Calculated distance to the site's neighbours and substitution energy for bismuth-doped crystals that contain oxygen

What follows is a table of 12 bismuth-doped crystals that contain oxygen with their distance to the site's neighbours and substitution energy. None of the values is measured. All were calculated at the SevenNet-l3i5 level using SevenNet.

| crystal | crystal structure | defect | mean distance to neighbours (Å) | substitution energy (eV) |
|---|---|---|---|---|
| MgZnSn2O6 | R3 | Bi-doped, cell of 40 atoms | 2.30 | 1.96 |
| ZrHfGe2O8 | I-4 | Bi-doped, cell of 24 atoms | 2.14 | 3.16 |
| HfGeO4 | P6_3mc | Bi-doped, cell of 36 atoms | 2.15 | 3.34 |
| LaZnPO | P4/nmm | Bi-doped, −2.4% biaxial strain in the (001) plane, cell of 32 atoms | 2.80 | 3.38 |
| SiO2 | R32 | Bi-doped, cell of 27 atoms | 2.16 | 6.88 |
| TiGeO4 | Pnc2 | Bi-doped, cell of 24 atoms | 2.25 | 6.89 |
| Zr3TiO8 | I-42m | Bi-doped, cell of 24 atoms | 2.23 | 7.34 |
| ZrHfO4 | P-4m2 | Bi-doped, cell of 24 atoms | 2.23 | 7.43 |
| Sr3ZrTi2O9 | P-3m1 | Bi-doped, cell of 45 atoms | 2.22 | 7.61 |
| MgO | rock salt | Bi-doped, cell of 32 atoms | 2.38 | 8.29 |
| ZrHfSi2O8 | I-4m2 | Bi-doped, cell of 36 atoms | 2.04 | 8.59 |
| SrHfO3 | I4/mcm | Bi-doped, cell of 40 atoms | 2.23 | 8.65 |

The distance to the site's neighbours and the substitution energy do not appear to be connected in any evident way here. Here the defects are neutral, and the energies refer to exchange of atoms with the pure elements.